# Work function, density of states near the Fermi level and mean nearest-neighbour distance for a set of films with (0001) faces

Here 6 films with (0001) faces are compared by their work function, density of states near the Fermi level and mean nearest-neighbour distance, each value calculated with r2SCAN+SOC as implemented in the unnamed code.

```
crystal	crystal structure	film	work function (eV)	DOS within 0.2 eV of the Fermi level (states/eV per atom)	mean nearest-neighbour distance (Å)
Li2AuP(0001)	P6_3/mmc	15.6 Å	1.74	0.1	2.51
Ag3Au2(0001)	R-3m	11.8 Å	4.57	0.3	2.89
Ag(0001)	–	7 Å, Ag at the surface	4.48	0.3	2.85
AgAu2(0001)	–	7 Å, Au at the surface	4.93	0.3	2.85
Cu2Ag(0001)	–	7 Å, Cu at the surface	4.55	0.3	2.68
AgPd2(0001)	–	7 Å, Pd at the surface	5.26	0.7	2.81
```

If the rows are compared pairwise, the one with the higher density of states near the Fermi level usually also has the larger work function. At the top of the range stands AgPd2(0001), with a work function of 5.26 eV. At the bottom stands Li2AuP(0001), with 1.74 eV.